Listed are 17 crystals that contain hafnium with their volume per atom and density, as calculated in VASP with PBEsol. Mean atomic masses were taken from the formulas and were not a result of the calculations.

| crystal | volume per atom (Å³) | mean atomic mass (u) | density (g/cm³) |
|---|---|---|---|
| HfSi2N4 (Pm) | 12.053 | 42 | 5.72 |
| Hf2SiGeO8 (Immm) | 10.498 | 49 | 7.72 |
| HfCr2N3 (I4/mmm) | 9.751 | 54 | 9.21 |
| HfVW2O8 (C222) | 11.134 | 60 | 9.01 |
| KEuHfWO6 (F-43m) | 12.880 | 65 | 8.37 |
| HfTaO4 (P4/mmm) | 10.342 | 71 | 11.33 |
| Hf3TiNb2N6 (P-3m1) | 10.741 | 71 | 10.99 |
| Zr4Hf3N7 (C2/m) | 11.601 | 71 | 10.21 |
| ZrHf3C4 (Cmmm) | 12.341 | 84 | 11.35 |
| Hf2SiGeS2 (P-4m2) | 16.479 | 87 | 8.76 |
| ZrHf3Si4 (Pmm2) | 17.081 | 92 | 8.98 |
| Hf4TeSe2S5 (Cm) | 23.751 | 97 | 6.76 |
| HfSn3Se8 (Pmmm) | 25.226 | 97 | 6.40 |
| Hf3Ti2W3C4 (P3m1) | 13.726 | 103 | 12.41 |
| Hf3AlC (Cmcm) | 16.960 | 115 | 11.25 |
| HfTaN (Pmn2_1) | 13.895 | 124 | 14.88 |
| Hf2Ir (I4/mcm) | 19.284 | 183 | 15.76 |

In volume per atom, the table spanned 9.751 Å³ (HfCr2N3) to 25.226 Å³ (HfSn3Se8). Where the mean atomic mass was higher, the volume per atom was mostly larger too. The comparison of HfTaO4 with HfSi2N4 ran the other way. With 71 u against 42 u, HfTaO4 had the higher mean atomic mass, yet its volume per atom of 10.342 Å³ was smaller than the 12.053 Å³ of HfSi2N4. A mean volume per atom of 11.213 Å³ was found for the 4 crystals that contain oxygen, and of 15.607 Å³ for the others.